**Calculated surface energy and mean nearest-neighbour distance of films that contain molybdenum**

The table below lists the surface energy and mean nearest-neighbour distance of 11 films that contain molybdenum, as calculated with MACE-MPA-0 in MACE.

| crystal | crystal structure | film | surface energy (J/m²) | mean nearest-neighbour distance (Å) |
|---|---|---|---|---|
| Cs2MoCl6(111) | Fm-3m | 18.4 Å | 0.05 | 2.7094 |
| MoAsP(010) | Cmc2_1 | 11.6 Å | 0.80 | 2.3596 |
| MoAs2(100) | I4/mmm | 5.0 Å | 0.89 | 2.5334 |
| TiMoSi2Ge2(100) | C2 | 4.2 Å | 1.31 | 2.5283 |
| MoSiGe(110) | I4mm | 9.3 Å | 1.55 | 2.5882 |
| WMoN(110) | Imma | 4.5 Å | 2.30 | 2.0094 |
| TaMoC2(11-20) | P-6m2 | 8.9 Å | 2.83 | 2.1304 |
| NiRuMo(001) | C2/m | 6.0 Å | 2.89 | 2.5635 |
| Mo3B2(100) | P4/mbm | 9.0 Å | 3.15 | 2.1089 |
| W2Mo5(001) | C2/m | 5.2 Å | 3.32 | 2.5876 |
| W6Mo(11-20) | R-3 | 17.9 Å | 3.53 | 2.6967 |

The mean nearest-neighbour distance is largest for Cs2MoCl6(111), which reaches 2.7094 Å, and smallest for WMoN(110), which has 2.0094 Å. No clear tendency links the surface energy with the mean nearest-neighbour distance in this set of crystals.